**Crystals of space group R-3m: volume per atom, Fermi velocity and density**

Using PBEsol in GPAW 26.7.0, we calculated the volume per atom, Fermi velocity and density of 11 crystals of space group R-3m, and the results are listed below. For mean atomic mass, the formula is all that is needed, so this column is not a calculated property.

```json
[
  {"crystal": "ZrC", "volume per atom (Å³)": 16.34, "mean Fermi velocity (×10⁵ m/s)": 2.0, "density (g/cm³)": 5.2, "mean atomic mass (u)": 52},
  {"crystal": "Ba2P", "volume per atom (Å³)": 48.19, "mean Fermi velocity (×10⁵ m/s)": 2.9, "density (g/cm³)": 3.5, "mean atomic mass (u)": 102},
  {"crystal": "Mo2SiC", "volume per atom (Å³)": 12.64, "mean Fermi velocity (×10⁵ m/s)": 4.0, "density (g/cm³)": 7.6, "mean atomic mass (u)": 58},
  {"crystal": "Zr2HC", "volume per atom (Å³)": 12.40, "mean Fermi velocity (×10⁵ m/s)": 4.3, "density (g/cm³)": 6.5, "mean atomic mass (u)": 49},
  {"crystal": "MgZrSb2", "volume per atom (Å³)": 24.83, "mean Fermi velocity (×10⁵ m/s)": 5.5, "density (g/cm³)": 6.0, "mean atomic mass (u)": 90},
  {"crystal": "ScTiC2", "volume per atom (Å³)": 11.05, "mean Fermi velocity (×10⁵ m/s)": 5.6, "density (g/cm³)": 4.4, "mean atomic mass (u)": 29},
  {"crystal": "ZnPt", "volume per atom (Å³)": 14.33, "mean Fermi velocity (×10⁵ m/s)": 6.9, "density (g/cm³)": 15.1, "mean atomic mass (u)": 130},
  {"crystal": "NbMo3", "volume per atom (Å³)": 15.77, "mean Fermi velocity (×10⁵ m/s)": 7.4, "density (g/cm³)": 10.0, "mean atomic mass (u)": 95},
  {"crystal": "CdAu", "volume per atom (Å³)": 18.30, "mean Fermi velocity (×10⁵ m/s)": 12.1, "density (g/cm³)": 14.0, "mean atomic mass (u)": 155},
  {"crystal": "AgSn", "volume per atom (Å³)": 21.05, "mean Fermi velocity (×10⁵ m/s)": 12.5, "density (g/cm³)": 8.9, "mean atomic mass (u)": 113},
  {"crystal": "PbBi", "volume per atom (Å³)": 32.72, "mean Fermi velocity (×10⁵ m/s)": 13.4, "density (g/cm³)": 10.6, "mean atomic mass (u)": 208}
]
```

In most cases, the crystals with a higher Fermi velocity also show a higher density. Counterexample: ScTiC2, Fermi velocity 5.6 ×10⁵ m/s, density 4.4 g/cm³, against Mo2SiC, Fermi velocity 4.0 ×10⁵ m/s, density 7.6 g/cm³. The Fermi velocity is higher for ScTiC2, the density lower. For Fermi velocity, the extremes are PbBi (13.4 ×10⁵ m/s), with the highest value, and ZrC (2.0 ×10⁵ m/s), with the lowest value. On average, the Fermi velocity is 4.0 ×10⁵ m/s for the 4 crystals that contain carbon, and 8.7 ×10⁵ m/s for the others.